# Bulk modulus, elastic constant C11 and Debye temperature for a set of crystals that contain aluminium

The table below lists the bulk modulus, elastic constant C11 and Debye temperature of 13 crystals that contain aluminium, all calculated with PET-OMAD-S+D3(BJ) in UPET.

| crystal | bulk modulus (GPa) | C11 (GPa) | elastic Debye temperature (K) |
|---|---|---|---|
| AlGa4Sb5 (R3m) | 53.63 | 95.00 | 241 |
| AlSb (wurtzite) | 54.57 | 94.76 | 273 |
| Al4Ga3As6N (R3m) | 78.35 | 104.94 | 280 |
| Al2BSb2As (I-4m2) | 71.90 | 118.91 | 324 |
| Al7Sb2As5 (R3m) | 65.58 | 112.71 | 326 |
| Al4B3As6N (R3m) | 95.50 | 146.31 | 408 |
| AlGaPN (P3m1) | 120.15 | 187.39 | 490 |
| AlP (zinc blende) | 87.65 | 125.11 | 515 |
| AlInO3 (R3m) | 198.59 | 303.24 | 584 |
| ScAl2GaN4 (P-42m) | 182.97 | 244.82 | 630 |
| Y2Sc2AlN5 (R3m) | 196.12 | 372.75 | 741 |
| NaAlSi2N4 (I-4) | 190.08 | 316.45 | 743 |
| AlB3P4 (P-4m2) | 138.11 | 257.58 | 764 |

If the crystals are compared in pairs, the one with the higher bulk modulus mostly has the higher elastic constant C11 too. AlSb and AlGa4Sb5 go against this trend. AlSb has the higher bulk modulus of the two (54.57 GPa against 53.63 GPa), yet its elastic constant C11, 94.76 GPa, is lower than that of AlGa4Sb5, 95.00 GPa. Taking the 4 crystals that contain antimony as one group and the rest as another, the mean elastic constant C11 comes to 105.34 GPa and 228.73 GPa. The elastic constant C11 ranges from 94.76 GPa for AlSb to 372.75 GPa for Y2Sc2AlN5.